We calculate the volume per atom, density and minimum direct gap of 6 crystals that contain sulfur with PBE, using SIESTA 5.4.2, and collect the results in the table below.

```
crystal	structure	volume per atom (Å³)	density (g/cm³)	minimum direct gap (eV)
Mg2Hg2SeS3	P3m1	26.4	4.91	0.25
Zn6TeSeS4	P3m1	22.0	4.56	0.28
AlCdSbS4	I-4	25.9	3.57	1.51
CdBiS2Br	C2/m	25.6	6.04	1.71
ZnS	NiAs type	16.7	4.84	1.80
Y2SO2	P-3m1	16.6	4.83	3.43
```

In most cases, a larger minimum direct gap goes together with a smaller volume per atom. One departure is seen for AlCdSbS4, whose minimum direct gap of 1.51 eV is larger than the 0.28 eV of Zn6TeSeS4, while its volume per atom of 25.9 Å³ is larger than the 22.0 Å³ of Zn6TeSeS4. The table places Y2SO2 at one end of the minimum direct gap range, with 3.43 eV, and Mg2Hg2SeS3 at the other, with 0.25 eV.